## Calculated minimum direct gap, electron affinity and ionisation energy for films with (11-20) faces

All values in the table are calculated results: the minimum direct gap, electron affinity and ionisation energy of 8 films with (11-20) faces, obtained with revTPSS in VASP. Before these calculations, the crystal structures had been relaxed with PBEsol.

\begin{tabular}{lrrrrr}
\hline
crystal & crystal structure & film & minimum direct gap (eV) & electron affinity (eV) & ionisation energy (eV) \\
\hline
CsRbH2(11-20) & R-3m & 10.7 Å & 2.5 & 0.66 & 3.16 \\
AsP(11-20) & R3m & 9.1 Å & 0.2 & 4.75 & 4.98 \\
Y2O3(11-20) & P-3m1 & 7.3 Å & 3.1 & 1.34 & 4.28 \\
SrCdF4(11-20) & R-3m & 7.9 Å & 4.6 & 2.33 & 6.66 \\
Pb2TeSe(11-20) & R-3m & 8.9 Å & 1.0 & 3.74 & 4.76 \\
Ga5As4P(11-20) & R3m & 7.9 Å & 1.6 & 4.05 & 5.04 \\
Al2AsP(11-20) & R3m & 13.8 Å & 1.3 & 4.65 & 5.55 \\
CaSb2O6(11-20) & P-31m & 5.3 Å & 2.1 & 5.22 & 7.32 \\
\hline
\end{tabular}

Most of the time, the crystals whose electron affinity is larger are also the ones whose ionisation energy is higher. One case that goes against this is AsP(11-20) compared with SrCdF4(11-20). With an electron affinity of 4.75 eV against 2.33 eV, AsP(11-20) has the larger electron affinity, but its ionisation energy of 4.98 eV is lower than the 6.66 eV of SrCdF4(11-20). CaSb2O6(11-20) comes out with the highest ionisation energy in the table, 7.32 eV, while CsRbH2(11-20) has the lowest, 3.16 eV.